Calculated change in volume per atom and distance to the site's neighbours for lead-doped crystals that contain tellurium

The table lists the change in volume per atom and distance to the site's neighbours of 12 lead-doped crystals that contain tellurium, calculated with PBE in VASP.

\begin{tabular}{lrrrr}
\hline
crystal & crystal structure & defect & change in volume (\%) & mean distance to neighbours (Å) \\
\hline
InTlTe2 & I4/mcm & Pb-doped, cell of 32 atoms & -1.763 & 3.6074 \\
LaSbTe & P4/nmm & Pb-doped, cell of 24 atoms & 0.412 & 3.3493 \\
NaBiTe2 & R-3m & Pb-doped, cell of 28 atoms & -0.017 & 3.2400 \\
GeSb4Te4 & P-3m1 & Pb-doped, cell of 36 atoms & 0.119 & 3.2043 \\
Sc2GeTe4 & I-4m2 & Pb-doped, cell of 35 atoms & 2.273 & 3.1812 \\
AlAgTe2 & R3m & Pb-doped, cell of 28 atoms & 2.146 & 3.1559 \\
NaBiTeSe & P3m1 & Pb-doped, cell of 32 atoms & 0.077 & 3.0958 \\
InTe & I4/mcm & Pb-doped, cell of 32 atoms & -0.163 & 3.0768 \\
InAuTeSe & R3m & Pb-doped, cell of 28 atoms & 1.218 & 3.0669 \\
Al2CdTe4 & I-4 & Pb-doped, cell of 35 atoms & 2.551 & 3.0346 \\
MnAl2Te4 & I-42m & Pb-doped, cell of 28 atoms & 2.439 & 3.0055 \\
KAlTeSe & Fmmm & Pb-doped, cell of 32 atoms & 2.629 & 2.9314 \\
\hline
\end{tabular}

For most crystals, the larger the distance to the site's neighbours, the smaller the change in volume per atom. Pb-doped LaSbTe and Pb-doped InTe go against this. Pb-doped LaSbTe has the larger distance to the site's neighbours (3.3493 Å against 3.0768 Å), yet its change in volume per atom, 0.412 %, is larger than that of Pb-doped InTe, -0.163 %. A mean change in volume per atom of 2.441 % holds for the 4 crystals that contain aluminium. The rest average 0.270 %. With distances to the site's neighbours of 3.2043 Å and 3.1812 Å, Pb-doped GeSb4Te4 and Pb-doped Sc2GeTe4 are close in distance to the site's neighbours. Their changes in volume per atom, 0.119 % and 2.273 %, differ clearly. Pb-doped KAlTeSe and Pb-doped InTlTe2 mark the two ends of the range in change in volume per atom, with 2.629 % and -1.763 %.